Computed density, formation energy and mean nearest-neighbour distance for crystals that contain indium

Using LDA in VASP 6.6.1, we calculated the density, formation energy and mean nearest-neighbour distance of 7 crystals that contain indium, and the results are collected in the table below. The mean atomic mass in the table is not a calculated result, but follows directly from each formula.

| crystal | structure | density (g/cm³) | formation energy (eV/atom) | mean atomic mass (u) | mean nearest-neighbour distance (Å) |
|---|---|---|---|---|---|
| Y3In5N8 | Cmm2 | 7.66 | -0.81 | 60 | 2.3118 |
| InCu6Sn | P-6m2 | 9.59 | -0.01 | 77 | 2.5650 |
| GaIn3S4 | I-42m | 5.04 | -0.55 | 68 | 2.5219 |
| AlGa2In3Sb6 | Pm | 5.57 | -0.09 | 103 | 2.6753 |
| GaInNi4 | P-6m2 | 9.61 | -0.19 | 70 | 2.3802 |
| NaInW2O8 | P2/c | 7.33 | -2.39 | 53 | 1.8933 |
| InCoTeSe | P3m1 | 7.49 | -0.24 | 95 | 2.5750 |

On the whole, crystals with a larger mean nearest-neighbour distance also have a higher mean atomic mass, though the rule is not strict. The comparison of GaIn3S4 with GaInNi4 goes against the trend. With 2.5219 Å to 2.3802 Å, GaIn3S4 has the larger mean nearest-neighbour distance, but with 68 u to 70 u, its mean atomic mass is the lower of the two. Of all the crystals here, AlGa2In3Sb6 has the largest mean nearest-neighbour distance, at 2.6753 Å, and NaInW2O8 the smallest mean nearest-neighbour distance, at 1.8933 Å.